Listed here are the Poisson's ratio and minimum optical phonon frequency of 7 crystals that contain scandium. Each value was computed with SevenNet-l3i5 in SevenNet.

```
crystal,Poisson's ratio,min. optical phonon at Γ (cm⁻¹)
YSc2N3 (Immm),0.23,180.4
Sc2AlInO6 (R3),0.30,158.8
ScRuBi2O6 (R3),0.35,75.5
BaSc2Si2O8 (P-3),0.34,69.3
ScAlCu2O4 (P-3m1),0.35,61.2
Sr2Sc2As2C (P-6m2),0.35,53.4
ScAlGaInSe6 (R3),0.37,43.8
```

The minimum optical phonon frequency ranges from 43.8 cm⁻¹ for ScAlGaInSe6 to 180.4 cm⁻¹ for YSc2N3. A higher Poisson's ratio goes with a lower minimum optical phonon frequency in most cases here. Not every pair fits. For ScRuBi2O6 the Poisson's ratio is 0.35, for BaSc2Si2O8 it is 0.34, so ScRuBi2O6 has the higher Poisson's ratio. Its minimum optical phonon frequency, 75.5 cm⁻¹, is still higher than that of BaSc2Si2O8, 69.3 cm⁻¹.